Calculations with PBEsol in SIESTA 5.4.2 gave the shear modulus and minimum optical phonon frequency listed here for 11 crystals that contain zinc.

| crystal | shear modulus (GPa) | min. optical phonon at Γ (cm⁻¹) |
|---|---|---|
| LaZnSi (P6_3/mmc) | 65.3 | 112.6 |
| Zn3O4 (Fd-3m) | 45.7 | 89.0 |
| MgZnSe2 (P4/mmm) | 44.5 | 57.3 |
| KZnF3 (cubic perovskite) | 39.1 | 130.1 |
| Li2Zn4PdPt (R-3m) | 38.9 | 79.8 |
| ZnPdPb2O6 (R3) | 35.9 | 84.8 |
| Zn4TeSe3 (P-43m) | 22.9 | 51.0 |
| ZnCdSeO (I2_12_12_1) | 18.3 | 44.3 |
| ZnHgSe2 (P6_3mc) | 16.2 | 20.9 |
| Zn2CdHgSe4 (P3m1) | 15.1 | 16.8 |
| ZnCdCl4 (I-4) | 4.2 | 50.3 |

The highest shear modulus in the table belongs to LaZnSi, at 65.3 GPa, and the lowest to ZnCdCl4, at 4.2 GPa. A higher shear modulus is, as a rule, accompanied by a higher minimum optical phonon frequency. Zn3O4 and KZnF3 go against this tendency. The shear modulus of Zn3O4 is higher (45.7 GPa against 39.1 GPa), yet its minimum optical phonon frequency is lower: 89.0 cm⁻¹ against 130.1 cm⁻¹. Averaged over the 3 crystals that contain cadmium, the shear modulus is 12.5 GPa. For the rest it is 38.6 GPa.